### Exercise: volume per atom and shear modulus for a set of crystals that contain magnesium

Consider the following 17 crystals that contain magnesium. Their volume per atom and shear modulus were calculated using SevenNet 0.13.0 at the SevenNet-l3i5 level, and the results are given in the table. We should add that the mean atomic mass comes from the formula of each crystal rather than from the calculations. We cannot tell from such calculations whether every crystal here can be made, and some are known only on paper.

| crystal | structure | volume per atom (Å³) | mean atomic mass (u) | shear modulus (GPa) |
|---|---|---|---|---|
| NaNdMgHg | F-43m | 27.14 | 98.0 | 3.91 |
| LiMg2Au | P-3m1 | 18.68 | 63.1 | 8.78 |
| Mg3CdCu2Te6 | Pm | 32.00 | 89.8 | 11.24 |
| MgZnCd3Te5 | Cm | 34.59 | 106.5 | 12.99 |
| MgZn2Cd3Te6 | P31m | 33.86 | 104.8 | 13.29 |
| MgCd2S3 | P3m1 | 25.14 | 57.6 | 15.83 |
| MgZnCd4N4 | P4/mmm | 15.49 | 59.5 | 25.13 |
| MgZnPd | Imma | 16.65 | 65.4 | 33.07 |
| Mg2CrMoO8 | Amm2 | 13.31 | 27.0 | 34.41 |
| Mg6TeSe2S3 | P4/mmm | 20.38 | 44.0 | 35.74 |
| Mg2GeO4 | I-42d | 12.53 | 26.5 | 38.70 |
| MgSc3C | Pm-3m | 19.35 | 34.2 | 42.79 |
| SrMgHfTiO6 | Pmm2 | 13.60 | 43.4 | 45.01 |
| Mg3ZnF8 | Imm2 | 11.54 | 24.2 | 45.60 |
| Mg3AlGaO6 | R3m | 11.15 | 24.1 | 47.55 |
| MgHfZn3O6 | R3m | 12.27 | 45.0 | 48.23 |
| MgScZnAl3O8 | R3m | 10.37 | 24.5 | 85.53 |

The shear modulus and the volume per atom broadly move in opposite directions: the crystals with a higher shear modulus are, for the most part, those with a smaller volume per atom. This does not hold for every pair. Although the shear modulus of MgZnCd3Te5 (12.99 GPa) is higher than that of NaNdMgHg (3.91 GPa), the volume per atom of MgZnCd3Te5 is larger: 34.59 Å³ against 27.14 Å³. No crystal in the table exceeds the shear modulus of MgScZnAl3O8, which is 85.53 GPa, and none falls below that of NaNdMgHg, which is 3.91 GPa. Averaged over the 6 crystals that contain oxygen, the shear modulus comes to 49.91 GPa, compared with 22.58 GPa for the rest.